Calculated c-axis thermal expansion coefficient at 300 K and shear modulus of crystals that contain arsenic

The table below lists the c-axis thermal expansion coefficient at 300 K and shear modulus of 18 crystals that contain arsenic, all calculated with PBEsol in Quantum ESPRESSO 7.5.

```
crystal	structure	c-axis thermal expansion coefficient at 300 K (×10⁻⁶/K)	shear modulus (GPa)
BaAgAs	P-6m2	21.27	31
BaMg2As2	P-3m1	15.04	35
BAs	wurtzite	4.10	130
TiAs	NiAs type	12.50	69
Al2AsP	P3m1	2.92	41
B3AsN2	I-4m2	3.36	224
GaAlAs2	R3m	5.23	41
AlBAs2	P-4m2	4.63	62
Ga2AsP	P-4m2	5.62	48
TaSiAs	P4/nmm	6.67	111
GaBAs2	P-4m2	6.27	67
Ca2AsI	R-3m	25.58	21
SrZn2As2	P-3m1	17.50	34
CaCd2As2	P-3m1	20.49	32
NiAs	NiAs type	14.19	52
SrCd2As2	P-3m1	19.97	30
VAs	NiAs type	2.92	90
GaBAs2	R3m	5.18	65
```

As a broad tendency, the crystals with the larger c-axis thermal expansion coefficient at 300 K are those with the lower shear modulus, but the tendency admits exceptions. TaSiAs is an exception: its c-axis thermal expansion coefficient at 300 K is larger than that of Al2AsP (6.67 ×10⁻⁶/K against 2.92 ×10⁻⁶/K), yet its shear modulus is higher, 111 GPa against 41 GPa. The 5 crystals that contain boron have a mean c-axis thermal expansion coefficient at 300 K of 4.71 ×10⁻⁶/K, the others one of 13.07 ×10⁻⁶/K.